Results for crystals of space group Pa-3: lattice parameter a and density

The values in this table come from r2SCAN+D3(BJ) calculations in VASP and cover the lattice parameter a and density of 7 crystals of space group Pa-3. We take the mean atomic mass from the formula, not from the calculations.

| crystal | a (Å) | density (g/cm³) | mean atomic mass (u) |
|---|---|---|---|
| LaTe2 | 7.75 | 5.6 | 131.37 |
| NbTe2 | 6.84 | 7.2 | 116.04 |
| BiS2 | 6.70 | 6.0 | 91.03 |
| Te2C | 7.56 | 4.1 | 89.07 |
| TiSe2 | 6.28 | 5.5 | 68.60 |
| P | 6.54 | 1.5 | 30.97 |
| N | 5.41 | 1.2 | 14.01 |

The lattice parameter a ranges from 5.41 Å for N to 7.75 Å for LaTe2. Crystals with a higher mean atomic mass mostly have a larger lattice parameter a as well. NbTe2 departs from this tendency: its mean atomic mass is higher than that of Te2C (116.04 u against 89.07 u), yet its lattice parameter a is smaller (6.84 Å against 7.56 Å). For the 3 crystals that contain tellurium, the mean lattice parameter a comes to 7.38 Å. The remaining crystals average 6.23 Å.